### Computed mean nearest-neighbour distance and density for a set of crystals of space group Pm

This section turns to 17 crystals of space group Pm, whose mean nearest-neighbour distance and density were computed with r2SCAN as implemented in VASP 6.6.1 and are listed in the table that follows. It should be kept in mind that the mean atomic mass is determined by the formula and is not an outcome of the calculations.

| crystal | mean atomic mass (u) | mean nearest-neighbour distance (Å) | density (g/cm³) |
|---|---|---|---|
| In3Ag3Bi2 | 136 | 2.91 | 9.1 |
| NiPt3Si2Ge2 | 106 | 2.40 | 11.7 |
| CuAg5Sn2 | 105 | 2.88 | 9.7 |
| Pd2Pt6Si7Ge | 103 | 2.43 | 11.3 |
| AlGa4In3Sb8 | 102 | 2.69 | 5.4 |
| MgHg3SeS3 | 100 | 2.52 | 6.4 |
| ZnSnTeSe | 98 | 2.54 | 5.3 |
| Mg3Zn5Te8 | 89 | 2.68 | 4.8 |
| Al3GaSb4 | 80 | 2.67 | 4.5 |
| Hf2NbWO8 | 63 | 2.02 | 8.8 |
| ZrTiSiGe | 60 | 2.58 | 5.9 |
| Si11Sn5 | 56 | 2.44 | 3.9 |
| AlIn2P2N | 55 | 2.23 | 4.6 |
| NbMoCN | 54 | 2.18 | 8.4 |
| Nb2CN | 53 | 2.18 | 8.0 |
| Si4GeSn2C5 | 40 | 1.99 | 5.0 |
| Si11C | 27 | 2.20 | 2.4 |

The largest mean nearest-neighbour distance in the table is found for In3Ag3Bi2, namely 2.91 Å, and the smallest for Si4GeSn2C5, namely 1.99 Å. On the whole, crystals with a higher mean atomic mass also tend to have a larger mean nearest-neighbour distance, although the tendency is not without exceptions. The comparison between NiPt3Si2Ge2 and Mg3Zn5Te8 does not fit this picture. The mean atomic mass of NiPt3Si2Ge2 is 106 u, higher than the 89 u of Mg3Zn5Te8, but the mean nearest-neighbour distance of NiPt3Si2Ge2 is smaller, at 2.40 Å compared with 2.68 Å.